**Crystals that contain zirconium compared by formation energy, density, effective electron mass and volume per atom**

For 6 crystals that contain zirconium, the formation energy, density, effective electron mass and volume per atom below were calculated with r2SCAN in GPAW 26.7.0. Calculations of this kind do not show whether all of these crystals can be made, and some exist only on paper.

```
crystal                    formation energy (eV/atom)  density (g/cm³)  electron mass (mₑ)  volume per atom (Å³)
SrZrO3 (cubic perovskite)                       −3.56             5.30                 0.5                 14.20
ZrSO (half-Heusler)                             −2.08             4.86                 0.5                 15.87
ZrSiGeO6 (P2)                                   −2.66             2.92                 0.7                 18.22
ZrTeH2O6 (R-3)                                  −1.63             5.79                 1.0                  9.08
ZrTiSn2O6 (P4mm)                                −2.52             5.74                 1.1                 13.66
ZrBN2Cl (I-4m2)                                 −1.36             4.01                 1.3                 13.71
```

The volume per atom is largest for ZrSiGeO6 (18.22 Å³) and smallest for ZrTeH2O6 (9.08 Å³). The density tends to be lower where the volume per atom is larger. One exception: SrZrO3 has a larger volume per atom than ZrBN2Cl (14.20 Å³ against 13.71 Å³), while its density is higher (5.30 g/cm³ against 4.01 g/cm³). Since density is mean atomic mass over volume per atom, SrZrO3 is denser than ZrBN2Cl as long as its heavier atoms (45.37 u against 33.10 u) outweigh its larger volume per atom, which is the case here. ZrTiSn2O6 and ZrBN2Cl have nearly the same volume per atom (13.66 Å³ and 13.71 Å³) but clearly different density: 5.74 g/cm³ against 4.01 g/cm³.